Table of calculated minimum direct gap, electron affinity and ionisation energy: films with (010) faces

The table lists the minimum direct gap, electron affinity and ionisation energy of 7 films with (010) faces, calculated with PBE0 in the unnamed plane-wave code. A relaxation with PBE precedes these calculations and supplies the crystal structures.

| crystal | crystal structure | film | minimum direct gap (eV) | electron affinity (eV) | ionisation energy (eV) |
|---|---|---|---|---|---|
| ScAl3Ga2N6(010) | C2/m | 13.4 Å | 2.198 | 3.694 | 5.9 |
| ZnCd3O4(010) | C2/m | 4.9 Å | 1.669 | 4.168 | 5.8 |
| Al2Ga3SbAs4(010) | Imm2 | 8.3 Å | 2.285 | 3.453 | 5.6 |
| YSc2N3(010) | C2/m | 14.8 Å | 1.952 | 1.822 | 3.6 |
| ZrTi3O8(010) | Cmmm | 10.0 Å | 3.762 | 4.816 | 8.6 |
| ScAl2InO6(010) | P2_1/c | 7.7 Å | 3.821 | 3.479 | 7.3 |
| SiGeSn(010) | Cm | 4.2 Å, H-capped | 3.389 | 2.470 | 5.8 |

Where the ionisation energy is higher, the electron affinity is mostly larger too. The tendency does not hold between ScAl2InO6(010) and ZnCd3O4(010): the ionisation energy is 7.3 eV for ScAl2InO6(010) and 5.8 eV for ZnCd3O4(010), but the electron affinity is 3.479 eV for ScAl2InO6(010) and 4.168 eV for ZnCd3O4(010), so ScAl2InO6(010) has the smaller electron affinity. Averaged over the 3 crystals that contain oxygen, the electron affinity is 4.154 eV, compared with 2.860 eV for the rest.